Entries: 15 films that contain tantalum. For each, surface energy and mean nearest-neighbour distance as calculated with PET-OMat-S (UPET).

```
crystal         crystal structure    film  surface energy (J/m²)  mean nearest-neighbour distance (Å)
Ta2CoO6(001)             P4_2/mnm   4.5 Å                  2.488                                1.879
Ta2Ga3(100)                  P4/m  22.1 Å                  1.435                                2.680
Hf2Ta3(001)                  C2/m   5.8 Å                  2.044                                2.761
TaNO(001)                  P2_1/c   5.1 Å                  1.480                                1.927
ZrTaC2(10-10)                R-3m   5.6 Å                  3.218                                2.083
Y4TaN5(110)                    I4   5.3 Å                  1.446                                2.177
TaNb2N3(11-20)              P-6m2   8.8 Å                  2.705                                2.150
TaW2(001)                    Fmmm   6.7 Å                  3.227                                2.745
TiTaC2(110)                P4/mmm   8.8 Å                  1.374                                2.143
Ta2GaC(11-20)            P6_3/mmc   4.6 Å                  2.467                                2.257
TaSiAs(100)                P4/nmm   3.5 Å                  1.446                                2.504
TaNbC2(010)                  C2/m   4.7 Å                  2.967                                2.181
TiTaO4(110)                I4_1md   7.1 Å                  0.841                                1.915
Hf2TaSi2(100)              P4/mbm  10.2 Å                  2.504                                2.577
TaCo3(0001)                  R-3m   4.2 Å                  2.365                                2.471
```

Surface energy versus mean nearest-neighbour distance: no discernible pattern. The mean nearest-neighbour distance of Y4TaN5(110) (2.177 Å) is close to that of TaNbC2(010) (2.181 Å), but their surface energy values are 1.446 J/m² and 2.967 J/m².